# Crystals that contain iridium compared by elastic constant C44, shear modulus and minimum optical phonon frequency

Calculations with MACE-MPA-0 in MACE 0.3.16 supplied the elastic constant C44, shear modulus and minimum optical phonon frequency for the 9 crystals that contain iridium listed here.

| crystal | structure | C44 (GPa) | shear modulus (GPa) | min. optical phonon at Γ (cm⁻¹) |
|---|---|---|---|---|
| AlIr2Si2 | P-3m1 | 78 | 72.60 | 106.8 |
| Ti5Ir3 | P4/mmm | 90 | 72.05 | 62.2 |
| InPt2Ir | P4/mmm | 96 | 70.98 | 77.6 |
| LiMg2In2Ir3 | P-4m2 | 79 | 48.36 | 61.7 |
| FeNi3Ir3Ge | P4mm | 113 | 89.97 | 94.2 |
| ScVIr6B | F-43m | 136 | 137.85 | 71.5 |
| FeNi2Ir3Si3 | P3m1 | 29 | 38.73 | 37.4 |
| TiAlIr4 | F-43m | 78 | 59.00 | −97.8 |
| RhIrW6 | Pm-3 | 84 | 105.22 | −39.5 |

There is a general tendency for the shear modulus to be higher where the elastic constant C44 is higher. The trend fails for InPt2Ir against AlIr2Si2: InPt2Ir leads in elastic constant C44 (96 GPa against 78 GPa), but its shear modulus is lower (70.98 GPa against 72.60 GPa). Of all the entries, ScVIr6B shows the highest shear modulus and FeNi2Ir3Si3 the lowest: 137.85 GPa against 38.73 GPa. In the table of phonon frequencies, a negative value stands for an imaginary frequency. Its presence means that the structure is not stable in this form.